## How crystals that contain rhodium compare: elastic constant C44, density, longitudinal speed of sound and elastic constant C11

Below are calculated elastic constant C44, density, longitudinal speed of sound and elastic constant C11 for 13 crystals that contain rhodium. The calculations used MACE-MPA-0 and ran in MACE 0.3.16.

| crystal | C44 (GPa) | density (g/cm³) | longitudinal speed of sound (km/s) | C11 (GPa) |
|---|---|---|---|---|
| Rh8Mo (I4/mmm) | 180 | 11.8 | 6.3 | 485 |
| Co2PtRh (R-3m) | 100 | 12.9 | 5.4 | 416 |
| V4Fe7RhSi4 (P-43m) | 127 | 7.5 | 7.6 | 402 |
| Co3RhSi4 (R3) | 118 | 7.1 | 7.5 | 386 |
| Co4Rh (I4/mmm) | 145 | 9.6 | 6.0 | 361 |
| Rh2As (antifluorite) | 65 | 10.0 | 5.6 | 357 |
| Hf2Al3Rh (R-3m) | 88 | 8.9 | 5.2 | 234 |
| Rh2Sb (antifluorite) | 44 | 9.9 | 4.6 | 221 |
| Cu2PtRh (I-4m2) | 89 | 13.0 | 4.5 | 210 |
| TaAl3Rh2 (P4mm) | 108 | 8.8 | 5.4 | 210 |
| ZnCuRh4O8 (F-43m) | 53 | 6.9 | 5.6 | 195 |
| Zr2AuRhSn2 (R3m) | 45 | 9.0 | 4.5 | 185 |
| AuRhSn2 (P-3m1) | 36 | 10.5 | 3.6 | 124 |

The longitudinal speed of sound ranges from 3.6 km/s for AuRhSn2 up to 7.6 km/s for V4Fe7RhSi4. Sort the crystals by elastic constant C44, and the longitudinal speed of sound mostly climbs along with it. Not every crystal fits. Cu2PtRh has a higher elastic constant C44 than ZnCuRh4O8, 89 GPa against 53 GPa. Yet its longitudinal speed of sound is lower, 4.5 km/s against 5.6 km/s.